# Calculated mean nearest-neighbour distance and density for crystals of three elements

For 7 crystals of three elements, we calculated the mean nearest-neighbour distance and density with PET-MAD-S 1.6, using UPET 0.3.1. The results are given below. Unlike the other columns, the mean atomic mass is derived from the formula rather than calculated.

```
crystal,structure,mean atomic mass (u),mean nearest-neighbour distance (Å),density (g/cm³)
Hg3Te2Se,P3m1,156,2.76,7.7
HfTaSi2,Pmmm,104,2.63,10.4
InTlS2,R-3m,96,2.79,6.6
Zr2HfSe6,Immm,93,2.76,6.6
W2MoS9,P-3m1,63,2.32,4.1
BaZnF4,R-3m,46,2.21,5.2
RbC2N3,Pbcm,25,1.49,2.3
```

Where the mean atomic mass is higher, the mean nearest-neighbour distance is usually larger too. The trend does not hold for Hg3Te2Se and InTlS2. Although the mean atomic mass of Hg3Te2Se is higher (156 u compared with 96 u), its mean nearest-neighbour distance is smaller, at 2.76 Å against 2.79 Å.